Listed below are 13 crystals of space group Cmmm together with their volume per atom, density and formation energy, as calculated in SevenNet at the SevenNet-l3i5 level.

```json
[
  {"crystal": "MgZnTe2", "volume per atom (Å³)": 33.7, "density (g/cm³)": 4.2, "formation energy (eV/atom)": -0.6312},
  {"crystal": "AlWSe4", "volume per atom (Å³)": 23.3, "density (g/cm³)": 6.3, "formation energy (eV/atom)": -0.3135},
  {"crystal": "LuYMgGe2", "volume per atom (Å³)": 21.9, "density (g/cm³)": 6.6, "formation energy (eV/atom)": -0.7571},
  {"crystal": "NbMo", "volume per atom (Å³)": 17.0, "density (g/cm³)": 9.2, "formation energy (eV/atom)": -0.0948},
  {"crystal": "Zr4CN", "volume per atom (Å³)": 16.8, "density (g/cm³)": 6.4, "formation energy (eV/atom)": -0.9109},
  {"crystal": "ZnHgO2", "volume per atom (Å³)": 16.0, "density (g/cm³)": 7.7, "formation energy (eV/atom)": -0.7765},
  {"crystal": "TiAl2", "volume per atom (Å³)": 15.9, "density (g/cm³)": 3.5, "formation energy (eV/atom)": -0.4655},
  {"crystal": "Sr3Zr2HfO9", "volume per atom (Å³)": 14.6, "density (g/cm³)": 5.8, "formation energy (eV/atom)": -3.2487},
  {"crystal": "MgHg3O4", "volume per atom (Å³)": 14.0, "density (g/cm³)": 10.3, "formation energy (eV/atom)": -0.7196},
  {"crystal": "NbSbO4", "volume per atom (Å³)": 13.9, "density (g/cm³)": 5.6, "formation energy (eV/atom)": -1.8825},
  {"crystal": "Al4NiPt2Ru", "volume per atom (Å³)": 13.8, "density (g/cm³)": 9.9, "formation energy (eV/atom)": -0.8850},
  {"crystal": "MgZnO2", "volume per atom (Å³)": 12.9, "density (g/cm³)": 3.9, "formation energy (eV/atom)": -2.0143},
  {"crystal": "GaCuF4", "volume per atom (Å³)": 12.8, "density (g/cm³)": 4.5, "formation energy (eV/atom)": -2.0524}
]
```

There is a tendency, rather than a strict rule, for a larger volume per atom to accompany a higher formation energy. One case running against this is Zr4CN, whose volume per atom (16.8 Å³) exceeds that of MgHg3O4 (14.0 Å³) while its formation energy (-0.9109 eV/atom) is lower than that of MgHg3O4 (-0.7196 eV/atom). The formation energy ranges from -3.2487 eV/atom for Sr3Zr2HfO9 up to -0.0948 eV/atom for NbMo. Averaged over the 5 crystals that contain oxygen, the formation energy is -1.7283 eV/atom. For the remaining crystals it is -0.7638 eV/atom.